**Crystals of three elements: band gap and net spin moment per atom**

For 10 crystals of three elements, the table gives the band gap and net spin moment per atom as calculated in VASP at the HSE03 level. The geometries used here come from earlier relaxations with PBE. No calculation is needed for the mean atomic mass, since the formula determines it.

```
crystal                    band gap (eV)  net moment per atom (μB)  mean atomic mass (u)
MnHgTe2 (P-4m2)                    1.210                     0.000                 127.7
NaCrO2 (C2/m)                      4.275                     0.000                  26.7
TiIn3O6 (R3)                       0.000                     0.052                  48.8
TiInAs2 (P3m1)                     0.000                     0.250                  78.1
SrRuO3 (cubic perovskite)          0.000                     0.399                  47.3
Al2FeF9 (P-3m1)                    4.923                     0.417                  23.4
CrInO3 (Pna2_1)                    2.669                     0.600                  43.0
LaFeS3 (cubic perovskite)          0.000                     0.925                  58.2
MnCdTe2 (P3m1)                     1.390                     1.250                 105.6
MnHgS2 (P3m1)                      0.843                     1.250                  79.9
```

Averaged over the 3 crystals that contain manganese, the net spin moment per atom is 0.833 μB. For the rest it is 0.378 μB. No clear trend links the mean atomic mass to the net spin moment per atom across these crystals.